The table below lists the change in volume per atom, distance to the site's neighbours and maximum atomic spin moment of 6 point defects in crystals that contain iron, as calculated with PBEsol in Quantum ESPRESSO.

| crystal | crystal structure | defect | change in volume (%) | mean distance to neighbours (Å) | max. spin moment of an atom (μB) |
|---|---|---|---|---|---|
| Fe7Co | Im-3m | 14.3% Zn | 2.964 | 2.45 | 2.516 |
| Rb2KFeF6 | Fm-3m | Ba-doped, cell of 40 atoms | 2.397 | 2.48 | 3.797 |
| Fe3Ge | Cu3Au type | 12.5% As | 0.145 | 2.54 | 2.162 |
| FeNiPt | P3m1 | 25% Cu | -3.056 | 2.61 | 2.748 |
| Fe5Co3 | Im-3m | Mn-doped, cell of 32 atoms | 0.006 | 2.43 | 2.696 |
| Fe2Co2Ni7Pt | Pmm2 | 14.3% Cu | 0.715 | 2.52 | 2.844 |

Ba-doped Rb2KFeF6 is found to have the largest maximum atomic spin moment in the table (3.797 μB), while Fe3Ge with 12.5% As has the smallest (2.162 μB). The values of the maximum atomic spin moment and of the change in volume per atom show no evident relation to each other in this table. FeNiPt with 25% Cu and Mn-doped Fe5Co3 have nearly the same maximum atomic spin moment (2.748 μB and 2.696 μB), but clearly different values of the change in volume per atom (-3.056 % and 0.006 %).